Computed change in volume per atom and distance to the site's neighbours of nitrogen-doped crystals

The table below lists 11 nitrogen-doped crystals together with their change in volume per atom and distance to the site's neighbours, all of which were calculated with SevenNet-l3i5 in SevenNet.

| crystal | crystal structure | defect | change in volume (%) | mean distance to neighbours (Å) |
|---|---|---|---|---|
| Al2AsP | R3m | N-doped, cell of 28 atoms | -4.32 | 1.971 |
| TaSi4C5 | R3m | N-doped, cell of 40 atoms | -0.50 | 1.931 |
| Si5SnC6 | P3m1 | N-doped, cell of 36 atoms | -0.50 | 1.945 |
| TaNbC2 | P4/mmm | N-doped, cell of 32 atoms | -0.29 | 2.289 |
| ZrTa6C7 | R-3m | N-doped, cell of 42 atoms | -0.28 | 2.305 |
| MgSn2Se2S | P-3m1 | N-doped, cell of 24 atoms | -0.15 | 2.830 |
| Mg4ZnO5 | R-3m | N-doped, cell of 40 atoms | -0.01 | 2.106 |
| ScInCu2O4 | P-3m1 | N-doped, cell of 32 atoms | 0.41 | 1.824 |
| Sr2MgReO6 | Fm-3m | N-doped, cell of 40 atoms | 0.43 | 1.967 |
| SrRuO3 | Imma | N-doped, cell of 30 atoms | 0.47 | 1.871 |
| Ca4P2O | Fmmm | N-doped, +1.5% biaxial strain in the (110) plane, cell of 35 atoms | 0.59 | 2.277 |

Of all the crystals in the table, N-doped Ca4P2O has the largest change in volume per atom, at 0.59 %, whereas N-doped Al2AsP has the smallest change in volume per atom, at -4.32 %. No clear trend emerges when the change in volume per atom is set against the distance to the site's neighbours for the crystals listed here. Although N-doped Al2AsP and N-doped Si5SnC6 hardly differ in distance to the site's neighbours (1.971 Å and 1.945 Å), they are clearly apart in change in volume per atom, the values being -4.32 % for N-doped Al2AsP and -0.50 % for N-doped Si5SnC6.